This table covers 16 crystals that contain tantalum. Its columns hold the minimum direct gap and formation energy, which we obtain from PBEsol calculations in Quantum ESPRESSO. These calculations do not show which of the crystals can actually be made, and some are known only on paper.

| crystal | structure | minimum direct gap (eV) | formation energy (eV/atom) |
|---|---|---|---|
| TaFeSb | half-Heusler | 1.542 | −0.34 |
| TaNbSe5 | Pmm2 | 0.683 | −0.38 |
| TaAgS3 | Pnma | 0.419 | −0.68 |
| KLiTa2Se6 | R3 | 0.436 | −0.73 |
| Li16Ta2As8O | R-3 | 1.774 | −0.76 |
| Li16TaNbP8O | R3 | 1.887 | −0.82 |
| TaNb3N4 | C2 | 0.654 | −1.35 |
| TaNbAg2O6 | Fm-3m | 1.681 | −1.93 |
| TaAsO4 | Pmn2_1 | 2.210 | −2.04 |
| TaNbZnO6 | P4_2nm | 2.529 | −2.52 |
| K3TaNb2O9 | Cmmm | 2.002 | −2.66 |
| LiTaO3 | Pnma | 2.613 | −2.68 |
| BaTa2O6 | Pbam | 3.530 | −3.09 |
| Y3TaO7 | Cmme | 2.132 | −3.28 |
| Ba2ScTaO6 | P4/mmm | 1.202 | −3.28 |
| ScTaO4 | P-1 | 3.490 | −3.28 |

BaTa2O6 has the largest minimum direct gap in the table, 3.530 eV, and TaAgS3 has the smallest minimum direct gap, 0.419 eV. On the whole, the crystals with the larger minimum direct gap have the lower formation energy. TaAsO4 and Ba2ScTaO6 break the tendency. The minimum direct gap is larger for TaAsO4 (2.210 eV, against 1.202 eV), while the formation energy is higher for TaAsO4 (−2.04 eV/atom, against −3.28 eV/atom).